## Computed bulk modulus and elastic constant C44 for crystals of space group P4/mmm that contain oxygen

The table collects SevenNet-0 results from SevenNet for the bulk modulus and elastic constant C44 of 20 crystals of space group P4/mmm that contain oxygen.

| crystal | bulk modulus (GPa) | C44 (GPa) |
|---|---|---|
| SrGe2PbO6 | 156 | 116 |
| CsLaGe2O6 | 143 | 108 |
| Ba2HfTiO6 | 162 | 99 |
| SrCaTi2O6 | 172 | 91 |
| Sr2HfTiO6 | 167 | 89 |
| LaGa2BiO6 | 174 | 85 |
| TiSnPb2O6 | 168 | 82 |
| HfTiCO | 238 | 68 |
| Ba2ZrRuO6 | 149 | 68 |
| SrCaV2O6 | 146 | 62 |
| Sr2HfRuO6 | 155 | 60 |
| WMoO6 | 215 | 57 |
| BaCaRu2O6 | 151 | 51 |
| CrMoO6 | 150 | 46 |
| BaLaNi2O6 | 127 | 44 |
| SrCaTa2O6 | 180 | 31 |
| ZrHfCd2O6 | 149 | 29 |
| NaAgO | 51 | 17 |
| EuNb2O6 | 173 | 16 |
| LaTiSeO2 | 141 | 16 |

Knowing the elastic constant C44 of a crystal here says little about its bulk modulus.